# Comparing crystals that contain oxygen by shear modulus and mean nearest-neighbour distance

Here are 15 crystals that contain oxygen with their shear modulus and mean nearest-neighbour distance. Every value comes from a rigid-ion Morse calculation run in LAMMPS 22 Jul 2025.

```
crystal             shear modulus (GPa)  mean nearest-neighbour distance (Å)
Ba2MnO3 (C2/c)                       27                                 2.26
BaSrZrSnO6 (Pmm2)                    96                                 2.22
Mg3ZnO4 (C2/m)                      104                                 2.10
Mg5Zn2O7 (I4/mmm)                   104                                 2.10
CaZn3O4 (P-43m)                      20                                 2.02
ZrZnO3 (C2/m)                        78                                 2.00
MgZn4O5 (Cm)                         36                                 1.96
SiSn3O8 (C2/m)                      120                                 1.92
Ca2GeO4 (P2_1/c)                     32                                 1.88
ZrSiGe2O8 (Cmm2)                    142                                 1.86
SiGeO4 (Pmmm)                       153                                 1.84
Zn4Si3GeO12 (R3)                     93                                 1.81
TiO2 (P3_121)                        18                                 1.78
Al2SiO5 (C2/c)                      115                                 1.77
Ca2ZnCoSi4O12 (C2)                   58                                 1.71
```

No crystal in the table exceeds the shear modulus of SiGeO4, at 153 GPa, and none falls below that of TiO2, at 18 GPa. Whatever the mean nearest-neighbour distance, the shear modulus seems to go its own way in this table. Although the mean nearest-neighbour distance of TiO2 (1.78 Å) is close to that of Al2SiO5 (1.77 Å), the two differ clearly in shear modulus: 18 GPa for TiO2, 115 GPa for Al2SiO5.